## Computed outward shift of the neighbours, maximum shift of a host atom and gap between filled and empty levels for a set of oxygen vacancies

For 10 oxygen vacancies, the outward shift of the neighbours, maximum shift of a host atom and gap between filled and empty levels listed here were obtained from calculations with PBEsol, carried out in the unnamed plane-wave code.

```
crystal    crystal structure                                               defect  mean outward shift of neighbours (Å)  max. shift of a host atom (Å)  gap between filled and empty levels (eV)
SiGeO4                    C2            O vacancy (site 3 of 5), cell of 35 atoms                                  -0.3                          0.722                                      3.97
SrCaAu4O8                I-4            O vacancy (site 2 of 2), cell of 27 atoms                                  -0.2                          0.378                                      1.15
LuGaO3                  C2/m            O vacancy (site 2 of 3), cell of 29 atoms                                  -0.3                          0.351                                      2.14
Ge2SnO6                   C2            O vacancy (site 3 of 3), cell of 35 atoms                                  -0.2                          0.319                                      2.45
ZrTi3O8                   Pm            O vacancy (site 8 of 8), cell of 23 atoms                                   0.0                          0.217                                      0.30
Mg4HfTiO8               C2/m  O vacancy (next to 1 Hf and 3 Mg), cell of 27 atoms                                   0.0                          0.143                                      0.18
Al4SnO8                 C2/m           O vacancy (next to 1 Al), cell of 25 atoms                                  -0.1                          0.102                                      2.20
HfO2                  Pca2_1            O vacancy (3-fold site), cell of 23 atoms                                   0.0                          0.072                                      1.19
ScAlIn2O6              P-6m2           O vacancy (next to 3 Al), cell of 39 atoms                                   0.0                          0.049                                      0.43
Cd6SnO8                Fm-3m            O vacancy (6-fold site), cell of 29 atoms                                   0.0                          0.041                                      0.00
```

The maximum shift of a host atom ranges from 0.041 Å for the O vacancy in Cd6SnO8 to 0.722 Å for the O vacancy in SiGeO4. A tendency is apparent: the maximum shift of a host atom is mostly smaller in those crystals where the outward shift of the neighbours is larger. The tendency does not hold for the O vacancy in ZrTi3O8 and the O vacancy in Al4SnO8. With an outward shift of the neighbours of 0.0 Å, the O vacancy in ZrTi3O8 lies above the O vacancy in Al4SnO8 at -0.1 Å, yet the maximum shift of a host atom of the O vacancy in ZrTi3O8 is larger, with 0.217 Å against 0.102 Å.